**Crystals that contain cobalt: net spin moment per atom and formation energy**

The table below lists the net spin moment per atom and formation energy of 9 crystals that contain cobalt. All values were calculated with PBE in SIESTA 5.4.2.

| crystal | structure | net moment per atom (μB) | formation energy (eV/atom) |
|---|---|---|---|
| Co2NiPt3 | P-3m1 | 0.957 | 0.04 |
| Fe4CoNi | Amm2 | 2.202 | -0.03 |
| Al2CoIr | P4/mmm | 0.068 | -0.80 |
| MnCoNiGe | F-43m | 1.252 | -0.19 |
| Fe2CoPd | P4/mmm | 1.960 | -0.05 |
| FeCo | R-3m | 2.110 | 0.06 |
| FeCoNi2 | Pmm2 | 1.423 | -0.07 |
| Al2CoPtRu2 | P4mm | 0.408 | -0.39 |
| Fe4Co3 | R3 | 2.181 | 0.05 |

The net spin moment per atom spans a range from 0.068 μB for Al2CoIr up to 2.202 μB for Fe4CoNi, which mark the smallest and largest values in the set. Crystals with a higher formation energy tend to have a larger net spin moment per atom as well, though the trend has exceptions.

Co2NiPt3 runs against this trend. Its formation energy is higher than that of Fe2CoPd (0.04 eV/atom against -0.05 eV/atom), yet its net spin moment per atom is smaller (0.957 μB against 1.960 μB). Averaged over the 5 crystals that contain iron, the net spin moment per atom is 1.975 μB, compared with 0.671 μB for the rest.